# Crystals that contain oxygen: volume per atom and density

We calculate the volume per atom and density of 16 crystals that contain oxygen. We use PET-MAD-S 1.6 and run the calculations in UPET. The table below shows the results. No calculation gives the mean atomic mass. We take it from the formula.

```
crystal     structure  volume per atom (Å³)  mean atomic mass (u)  density (g/cm³)
K6Br4O           R-3c                 32.70                 51.84              2.6
CsLiTeO4          I-4                 20.51                 47.35              3.8
LiGaO2       P6_3/mmc                 10.74                 27.17              4.2
NaNbO3            R3c                 11.94                 32.78              4.6
Al3GaO6           R32                  8.80                 24.67              4.7
ZrSi3O8          Cmmm                  9.00                 25.29              4.7
LaY5Al2O12         Cm                 13.45                 41.47              5.1
Ba2SrTi3O9       P4mm                 12.61                 43.32              5.7
Zn5CdO6            Cm                 12.46                 44.61              5.9
Sr4TaAlO8        C2/m                 13.65                 49.03              6.0
La2Se2O        P2_1/c                 24.62                 90.35              6.1
La2ScAlO6        I4/m                 11.97                 44.58              6.2
Ba3PbO          Pm-3m                 32.93                127.04              6.4
Ba3ZrSn2O9      P-3m1                 14.36                 58.98              6.8
Zr3HfO8          Pmm2                 11.26                 48.35              7.1
Zr3HfO8          Amm2                 11.26                 48.35              7.1
```

The volume per atom ranges from 8.80 Å³ for Al3GaO6 to 32.93 Å³ for Ba3PbO. Crystals with a higher mean atomic mass mostly have a larger volume per atom as well. An exception is Zr3HfO8 (Pmm2) against LaY5Al2O12: Zr3HfO8 (Pmm2) has the higher mean atomic mass of the two (48.35 u against 41.47 u), yet its volume per atom of 11.26 Å³ is smaller than that of LaY5Al2O12 (13.45 Å³).